The table lists the distance to the site's neighbours and substitution energy of 9 bismuth-doped crystals, calculated with PBEsol in VASP.

```
crystal     crystal structure                                                                 defect  mean distance to neighbours (Å)  substitution energy (eV)
GeSnSb4Te8                  –                                      Bi-doped, sheet, cell of 28 atoms                           3.0740                     1.063
InSb              zinc blende                                             Bi-doped, cell of 32 atoms                           2.8882                     0.283
HgS                    P6_3mc  Bi-doped, +0.75% biaxial strain in the (0001) plane, cell of 32 atoms                           2.7823                     1.609
HfNbO4                  P-4m2                                             Bi-doped, cell of 24 atoms                           2.4110                     1.469
InSnBrO3                 Pmmm                                             Bi-doped, cell of 24 atoms                           2.3376                     1.301
ZrTiO4                   P2/c                                             Bi-doped, cell of 24 atoms                           2.3336                     7.979
ZrTi2Pb3O9                 Pm                                             Bi-doped, cell of 30 atoms                           2.3142                     1.269
Si5C3                      Pm                                             Bi-doped, cell of 32 atoms                           2.2512                     3.609
K2Sn2O3                 I2_13                                             Bi-doped, cell of 28 atoms                           2.1660                     1.841
```

The distance to the site's neighbours is largest for Bi-doped GeSnSb4Te8 (3.0740 Å) and smallest for Bi-doped K2Sn2O3 (2.1660 Å). Crystals with a larger distance to the site's neighbours mostly have a lower substitution energy. This does not hold for Bi-doped HgS and Bi-doped ZrTi2Pb3O9. The distance to the site's neighbours of Bi-doped HgS, 2.7823 Å, exceeds the 2.3142 Å of Bi-doped ZrTi2Pb3O9, but the substitution energy of Bi-doped HgS is higher: 1.609 eV against 1.269 eV. Bi-doped ZrTiO4 and Bi-doped K2Sn2O3 also depart from the tendency: the distance to the site's neighbours of Bi-doped ZrTiO4, 2.3336 Å, is larger than that of Bi-doped K2Sn2O3, 2.1660 Å, but the substitution energy of Bi-doped ZrTiO4, 7.979 eV, is higher than that of Bi-doped K2Sn2O3, 1.841 eV. The distance to the site's neighbours of Bi-doped ZrTiO4, 2.3336 Å, is close to that of Bi-doped ZrTi2Pb3O9, 2.3142 Å. Their substitution energies, 7.979 eV and 1.269 eV, are not. Average distance to the site's neighbours of the 5 crystals that contain oxygen: 2.3125 Å. Of the others: 2.7489 Å.